Table 1 gives calculated values of distance to the site's neighbours and change in volume per atom for 7 point defects in crystals that contain gallium. The calculations used r2SCAN+D3(BJ)-ATM and were run in the unnamed code.

```
crystal     crystal structure                      defect  mean distance to neighbours (Å)  change in volume (%)
Al3Ga5N8                 P3m1  Si-doped, cell of 48 atoms                            1.773                 0.015
GaInO3               P6_3/mmc                      25% Al                            1.887                −1.361
LaGaO3                   R-3c  Ge-doped, cell of 30 atoms                            1.997                 1.611
ScGa2N3                P6_3mc                    6.25% Cd                            2.188                 1.507
Ga2TeS2                I4_1md   P-doped, cell of 30 atoms                            2.327                 0.398
GaAs              zinc blende  Cu-doped, cell of 32 atoms                            2.353                −0.842
Al5GaAs2P4               P3m1                       5% Zn                            2.406                −0.141
```

Within this table, the distance to the site's neighbours and the change in volume per atom show no evident correlation. Across the table, the change in volume per atom is largest for Ge-doped LaGaO3 and smallest for GaInO3 with 25% Al. The two values are 1.611 % and −1.361 %.